The following table collects calculated energy above the bulk, effective electron mass, minimum direct gap and effective hole mass for 8 sheets that contain selenium. We obtain them with r2SCAN+D3(BJ) in VASP 6.6.1.

| crystal | form | energy above the bulk (J/m²) | electron mass (mₑ) | minimum direct gap (eV) | hole mass (mₑ) |
|---|---|---|---|---|---|
| Mo3TeSeS4 | 3 layers | 0.5 | 0.52 | 0.72 | 1.394 |
| W4Se7S | single layer | 0.4 | 0.34 | 1.70 | 0.419 |
| SnSe2 | 2 layers | 0.3 | 0.31 | 1.32 | 0.343 |
| W3SeS5 | 2 layers | 0.5 | 0.31 | 1.62 | 1.035 |
| Hg3AsSe3SI | 2 layers | 0.4 | 0.27 | 1.55 | 0.508 |
| SiSeS | 3 layers | 0.3 | 0.26 | 1.36 | 0.402 |
| Bi3SbTe3Se3 | 2 layers | 0.3 | 0.11 | 0.72 | 0.399 |
| BiSb3Te4Se2 | 2 layers | 0.3 | 0.10 | 0.66 | 0.498 |

When we move to crystals whose energy above the bulk is higher, the effective hole mass mostly becomes larger too. Compare W4Se7S with BiSb3Te4Se2: the energy above the bulk is 0.4 J/m² for W4Se7S and 0.3 J/m² for BiSb3Te4Se2, while the effective hole mass is 0.419 mₑ and 0.498 mₑ. So the crystal with the higher energy above the bulk here has the smaller effective hole mass. The 5 crystals that contain sulfur have a mean effective hole mass of 0.752 mₑ, the others a mean of 0.413 mₑ.